### Table of work function and density of states near the Fermi level for films with (001) faces

Listed are 8 films with (001) faces with their work function and density of states near the Fermi level, each calculated with rev-vdW-DF2 in VASP 6.6.1. The geometries come from an earlier relaxation with PBEsol.

| crystal | crystal structure | film | work function (eV) | DOS within 0.2 eV of the Fermi level (states/eV per atom) |
|---|---|---|---|---|
| CrB(001) | Cmcm | 4.3 Å | 4.9 | 0.8 |
| TaW2(001) | – | 14 Å, W at the surface | 5.0 | 0.6 |
| Co(001) | fcc | 8.7 Å | 5.0 | 1.2 |
| CoNi(001) | Fd-3m | 5.2 Å | 5.1 | 1.5 |
| HfTa2C3(001) | I4/mmm | 13.5 Å | 3.9 | 0.3 |
| Hf2Au(001) | I4/mmm | 5.8 Å | 4.2 | 1.9 |
| AgF(001) | rock salt | 7.3 Å | 5.6 | 0.2 |
| MnAs(001) | Pnma | 8.9 Å | 4.9 | 0.7 |

Of the crystals listed, AgF(001) has the largest work function, at 5.6 eV, and HfTa2C3(001) the smallest work function, at 3.9 eV. In this table, the density of states near the Fermi level and the work function show no clear connection.